# Computed density and mean nearest-neighbour distance for a set of crystals of space group P3m1

The table below collects the density and mean nearest-neighbour distance for 6 crystals of space group P3m1. Every value comes from a PET-MAD-S 1.6 calculation carried out in UPET 0.3.1.

| crystal | density (g/cm³) | mean nearest-neighbour distance (Å) |
|---|---|---|
| ScIn3N4 | 6.05 | 2.139 |
| SnC5 | 5.50 | 1.660 |
| NaAgCl2 | 3.84 | 2.790 |
| BaAlGeH | 4.59 | 2.151 |
| Ga3Sb2As | 5.43 | 2.554 |
| SiGe2Sn | 4.84 | 2.502 |

Of all entries, NaAgCl2 has the largest mean nearest-neighbour distance, at 2.790 Å, while SnC5 has the smallest mean nearest-neighbour distance, at 1.660 Å. Looking at the density and the mean nearest-neighbour distance side by side, one tends to fall as the other rises: a higher density mostly comes with a smaller mean nearest-neighbour distance. Set against BaAlGeH, Ga3Sb2As breaks the pattern: with 5.43 g/cm³ its density is higher than the 4.59 g/cm³ of BaAlGeH, but with 2.554 Å its mean nearest-neighbour distance is larger than the 2.151 Å of BaAlGeH. With densities of 5.50 g/cm³ and 5.43 g/cm³, SnC5 and Ga3Sb2As are almost alike in this respect, yet their mean nearest-neighbour distances differ clearly, at 1.660 Å and 2.554 Å.